# Point defects in crystals that contain lead and their change in volume per atom and maximum gap near the Fermi level

Below are 16 point defects in crystals that contain lead. We calculated their change in volume per atom and maximum gap near the Fermi level with r2SCAN, using the unnamed plane-wave code.

```
crystal      crystal structure                                                             defect  change in volume (%)  max. gap near the Fermi level (eV)
KNaLi6Pb2O8                 P1                                         Cd-doped, cell of 36 atoms                 3.887                                1.56
Mg2Pb4Se3S3                 Cm                                         Sb-doped, cell of 24 atoms                 1.625                                0.55
SrTi2PbO6                 Pmm2                                         Sn-doped, cell of 40 atoms                 0.841                                2.68
PbTiO3                    P4mm  Nb-doped, +2% biaxial strain in the (001) plane, cell of 40 atoms                 0.038                                2.20
Pb6Te2Se3S                P3m1                                         Sb-doped, cell of 36 atoms                −0.126                                0.54
Ti3PbO7                 P2_1/m                                         Sn-doped, cell of 44 atoms                −0.407                                1.72
SnPb3Se4                Pmn2_1                                         Ge-doped, cell of 32 atoms                −0.661                                0.27
SnPb5Te4S2                  Pm                                         Bi-doped, cell of 24 atoms                −0.671                                0.55
SnPb2TeSe2                Immm                                         Na-doped, cell of 30 atoms                −0.794                                0.31
SnPb3O6                    R-3                                                           8.33% In                −0.920                                1.32
Pb3TeSeS                  P3m1                                         In-doped, cell of 24 atoms                −0.991                                0.29
Sn2PbTeSe2                P2_1                                         Au-doped, cell of 24 atoms                −1.360                                0.68
SnPbTeS                    R3m                                         In-doped, cell of 28 atoms                −2.909                                0.31
WPb2O5                    C2/m                                          V-doped, cell of 32 atoms                −4.710                                3.14
HfPbO3                     R3c                                         Al-doped, cell of 30 atoms                −4.846                                2.07
PbO2                      Pa-3                                                             25% Ge                −9.142                                1.65
```

Change in volume per atom and maximum gap near the Fermi level seem unrelated in this set of crystals. Neither follows the other in a clear way. Of all crystals in the table, Cd-doped KNaLi6Pb2O8 has the largest change in volume per atom (3.887 %). PbO2 with 25% Ge has the smallest change in volume per atom (−9.142 %).